The table holds calculated transverse speed of sound, elastic constant C44 and effective hole mass for 7 crystals of three elements. The method was PBEsol, and the program was Quantum ESPRESSO.

```
crystal      structure  transverse speed of sound (km/s)  C44 (GPa)  hole mass (mₑ)
NbInPt    half-Heusler                              2.42         73            0.18
GaInP2             R3m                              2.97         35            0.16
ScAuO2        P6_3/mmc                              2.28         18            0.61
SiSnC2            P3m1                              4.63         94            0.47
Ga3SbP2          I-4m2                              2.98         52            0.12
ZrCoAs    half-Heusler                              3.38         83            1.19
Sr3AsCl3         Pm-3m                              2.57         15            0.36
```

The transverse speed of sound ranges from 2.28 km/s for ScAuO2 to 4.63 km/s for SiSnC2. Sort the crystals by transverse speed of sound. The elastic constant C44 then mostly grows as well. So a higher transverse speed of sound tends to mean a higher elastic constant C44. The trend fails for GaInP2 and NbInPt. Their transverse speed of sound values are 2.97 km/s and 2.42 km/s. Their elastic constant C44 values are 35 GPa and 73 GPa. The elastic constant C44 of GaInP2 is lower, although its transverse speed of sound is higher.